The table covers 17 crystals that contain copper. Their formation energy and density of states near the Fermi level were obtained from calculations with PBE in GPAW.

| crystal | structure | formation energy (eV/atom) | DOS within 0.2 eV of the Fermi level (states/eV per atom) |
|---|---|---|---|
| V6Cu2CO | P4/mmm | -0.3857 | 1.06 |
| Cu3Au3Sn2 | P-6m2 | -0.0021 | 0.28 |
| Co4Cu3Ag | I4/mmm | 0.2665 | 0.96 |
| Cu3Sn | P6_3/mmc | -0.0041 | 0.27 |
| Cu3AuSn4 | P-3m1 | -0.0769 | 0.35 |
| NiCu2Pt | Pmm2 | -0.0494 | 0.99 |
| Zn4NiCu | P6/mmm | -0.0695 | 0.29 |
| Al2Cu5Ag | R-3m | -0.1160 | 0.28 |
| La2MgCu | P4/mmm | -0.1165 | 1.16 |
| BaGa4Cu3 | P4/mmm | -0.1938 | 0.45 |
| Al2Cu3Ag3 | R-3m | -0.0486 | 0.27 |
| Cu2AgSn | Ama2 | 0.0485 | 0.28 |
| Cu3Pt3Si2 | Pmmm | -0.2697 | 0.49 |
| CoCu | Cmmm | 0.1889 | 0.97 |
| Al2CuAg2 | Immm | -0.0349 | 0.30 |
| NiCuSn3 | P3m1 | 0.0180 | 0.49 |
| Cu3AuSn4 | C2/m | -0.0727 | 0.34 |

There is no clear relation between density of states near the Fermi level and formation energy in this table. The formation energy ranges from -0.3857 eV/atom for V6Cu2CO to 0.2665 eV/atom for Co4Cu3Ag.